The following table collects maximum atomic spin moment and effective hole mass for 6 crystals that contain oxygen. These are calculated values, obtained with LAK using VASP. The crystal structures were relaxed beforehand with PBE, a different method from the one used for these values.

```
crystal    structure  max. spin moment of an atom (μB)  hole mass (mₑ)
GdVO4       I4_1/amd                              6.70             5.6
Na4RuO4         I4/m                              1.31             4.4
Sr2LaRuO6        R-3                              2.12             4.0
MnO2          P4_2nm                              2.75             1.8
ScFeBi2O6         R3                              4.13             1.7
MnGeO4          Cmmm                              2.84             1.6
```

Of all the crystals listed, GdVO4 has the largest effective hole mass, at 5.6 mₑ. The smallest effective hole mass belongs to MnGeO4, at 1.6 mₑ. In this table the maximum atomic spin moment and the effective hole mass show no clear relation to each other.